For 10 crystals that contain bismuth, the density and volume per atom were calculated with PET-MAD-S 1.6, using UPET, and are listed in the table.

\begin{tabular}{lrrr}
\hline
crystal & structure & density (g/cm³) & volume per atom (Å³) \\
\hline
PtBi2 & CdI2 type & 12.39 & 27.392 \\
LuBi & rock salt & 10.80 & 29.519 \\
Zr3Mo3Bi2 & R32 & 10.38 & 19.585 \\
Hg3Bi2 & Pn-3m & 9.86 & 34.361 \\
TlBiSe2 & R-3m & 7.87 & 30.144 \\
Bi3Sb5 & Cm & 7.61 & 33.693 \\
Tl2BiSbTe4 & C2/m & 7.42 & 34.964 \\
KZnBi & P4/nmm & 5.66 & 30.649 \\
Al4Bi2SbP & I-42m & 5.00 & 28.185 \\
Mg6BiSbAs2 & Fmm2 & 3.90 & 26.691 \\
\hline
\end{tabular}

The volume per atom ranges from 19.585 Å³ for Zr3Mo3Bi2 to 34.964 Å³ for Tl2BiSbTe4. Across these entries, the volume per atom and the density vary without an evident pattern between them. To obtain density in g/cm³, divide the mean atomic mass in u by the volume per atom in Å³ and multiply by 1.6605.